The table collects the calculated density, maximum zone-centre phonon frequency without LO shift and minimum optical phonon frequency of 14 crystals of space group R3m, obtained with PBE as implemented in CP2K 2026.2. It should be kept in mind that the mean atomic mass follows from the formula and is not a calculated result.

| crystal | density (g/cm³) | mean atomic mass (u) | max. phonon at Γ, no LO shift (cm⁻¹) | min. optical phonon at Γ (cm⁻¹) |
|---|---|---|---|---|
| Ga2CO | 5.4 | 41.86 | 645 | 116.17 |
| CrAgSe2 | 6.1 | 79.45 | 272 | 42.84 |
| AlGaCO | 4.2 | 31.18 | 685 | 141.94 |
| AlInCdO4 | 5.9 | 45.46 | 652 | 69.31 |
| Si3Ge | 3.1 | 39.22 | 485 | 96.74 |
| CrAgS2 | 5.0 | 56.00 | 371 | 30.69 |
| Al4AsP3 | 2.7 | 34.47 | 452 | 71.50 |
| Al2CS | 2.6 | 24.51 | 719 | 149.90 |
| Bi5Sb3 | 8.2 | 176.27 | 131 | 28.88 |
| YZnGaO4 | 5.3 | 41.14 | 638 | 94.59 |
| ScAuTe2 | 6.2 | 124.28 | 258 | 22.78 |
| SiGe7Sn2 | 4.9 | 77.39 | 361 | 35.66 |
| SiPb3 | 7.2 | 162.42 | 256 | 22.82 |
| Al2CO | 2.9 | 20.49 | 764 | 190.13 |

The highest density in the table is found for Bi5Sb3 (8.2 g/cm³), and the lowest density for Al2CS (2.6 g/cm³). In most cases, the mean atomic mass is higher where the density is higher. An exception to this tendency is provided by Ga2CO and SiGe7Sn2: Ga2CO has the higher density of the two (5.4 g/cm³ against 4.9 g/cm³), yet its mean atomic mass (41.86 u) is lower than that of SiGe7Sn2 (77.39 u). That SiGe7Sn2 is less dense than Ga2CO despite its heavier atoms follows from the volume per atom: 26.09 Å³ for SiGe7Sn2, compared with 12.92 Å³ for Ga2CO. Averaged over the 5 crystals that contain aluminium, the density is 3.7 g/cm³. For the other crystals, the average is 5.7 g/cm³.